### Crystals of space group C2/m: calculated mean nearest-neighbour distance, density and density of states near the Fermi level

The table below collects the calculated mean nearest-neighbour distance, density and density of states near the Fermi level of 16 crystals of space group C2/m, obtained with WC in SIESTA 5.4.2. Mean atomic masses are taken from the formula rather than from the calculations.

| crystal | mean atomic mass (u) | mean nearest-neighbour distance (Å) | density (g/cm³) | DOS within 0.2 eV of the Fermi level (states/eV per atom) |
|---|---|---|---|---|
| W6Mo | 171.3 | 2.733 | 18.052 | 0.49 |
| Ag3W5 | 155.4 | 2.631 | 15.915 | 0.73 |
| CoNiAu2Sn4 | 123.3 | 2.604 | 10.570 | 0.54 |
| W2Mo5 | 121.1 | 2.722 | 12.892 | 0.57 |
| Ni3Sn2Bi2 | 118.8 | 2.643 | 10.252 | 0.48 |
| Cu5Pt | 85.5 | 2.509 | 11.753 | 0.31 |
| Ta3Nb2C5 | 78.9 | 2.220 | 11.809 | 0.34 |
| CaZnAg | 71.1 | 2.766 | 5.588 | 0.55 |
| Ti2Ta3C5 | 69.9 | 2.179 | 10.887 | 0.30 |
| CdCuS2 | 60.0 | 2.385 | 5.406 | 0.35 |
| Hf2Ti3N5 | 57.1 | 2.135 | 9.171 | 0.40 |
| BiP6 | 56.4 | 2.372 | 4.982 | 0.40 |
| ZnCuS2 | 48.3 | 2.336 | 4.973 | 0.34 |
| MgCuS2 | 38.0 | 2.381 | 3.705 | 0.42 |
| ZrTi3N4 | 36.4 | 2.104 | 5.993 | 0.40 |
| TiVN2 | 31.7 | 2.022 | 5.837 | 0.39 |

- With 0.73 states/eV per atom, Ag3W5 has the highest density of states near the Fermi level in the table, and Ti2Ta3C5 has the lowest, at 0.30 states/eV per atom.
- Broadly, the mean nearest-neighbour distance and the density of states near the Fermi level move in the same direction: the larger the one, the higher the other, with some exceptions.
- For Cu5Pt, the mean nearest-neighbour distance of 2.509 Å exceeds the 2.135 Å of Hf2Ti3N5, yet its density of states near the Fermi level is lower, 0.31 states/eV per atom against 0.40 states/eV per atom, contrary to the trend.
- On average, the density of states near the Fermi level is 0.60 states/eV per atom for the 3 crystals that contain tungsten, against 0.40 states/eV per atom for the rest.
- Although Ag3W5 and CoNiAu2Sn4 are almost alike in mean nearest-neighbour distance, at 2.631 Å and 2.604 Å, their densities of states near the Fermi level of 0.73 states/eV per atom and 0.54 states/eV per atom are clearly apart.